Here are 11 crystals of four elements with their effective electron mass and volume per atom. Every value comes from a vdW-DF-C09 calculation run in SIESTA 5.4.2.

```
crystal,electron mass (mₑ),volume per atom (Å³)
ScNbP2I2 (Pm),1.329,26.9
Ca2TiGeN4 (I-4),1.019,13.6
BaSrCl2F2 (R-3m),0.893,23.9
Y2ScAlO6 (R-3),0.821,11.2
ScGe2SbSe5 (P3m1),0.614,24.1
CsKMg2F6 (Fm-3m),0.465,13.9
Mg4SnTeSe4 (R3m),0.260,23.1
AlGaIn2O6 (P-6m2),0.216,11.5
GaSb3Te2S4 (Cm),0.211,25.1
Sr4Ca4Ge3Sn (Pm),0.190,30.7
Al2CuAsSe2 (I-4m2),0.140,22.5
```

No crystal in the table exceeds the effective electron mass of ScNbP2I2, at 1.329 mₑ, and none falls below that of Al2CuAsSe2, at 0.140 mₑ. There is no clear trend linking volume per atom and effective electron mass among these crystals. Averaged over the 3 crystals that contain scandium, the effective electron mass is 0.921 mₑ. Averaged over all the others, it is 0.424 mₑ.